Listed are 9 crystals of space group C2 that contain germanium together with their band gaps. The values were calculated in GPAW with PBE. The calculations start from structures that had already been relaxed at the PBEsol level. No calculation enters the mean atomic mass, which is determined by the formula of each crystal.

```
crystal     mean atomic mass (u)  band gap (eV)
Si3Ge5Sn2                  68.48          0.543
HfNiSi2Ge2                 73.10          0.000
Si2GeS6                    35.68          1.765
Ge3CO8                     29.82          3.454
SiGe2S6                    40.63          1.581
TiNbSi2Ge2                 57.03          0.000
Ti2Si3Ge                   42.10          0.000
W2MoSiGe5                  94.98          0.000
GePb2O6                    64.78          0.301
```

The mean atomic mass and the band gap tend to move in opposite directions: where the mean atomic mass is higher, the band gap is mostly smaller. An exception is Si3Ge5Sn2 compared with Ti2Si3Ge: its mean atomic mass is higher, 68.48 u against 42.10 u, yet its band gap, 0.543 eV, is larger than the 0.000 eV of Ti2Si3Ge.

The calculations do not show that every one of these crystals can be produced, and a number of them are purely hypothetical.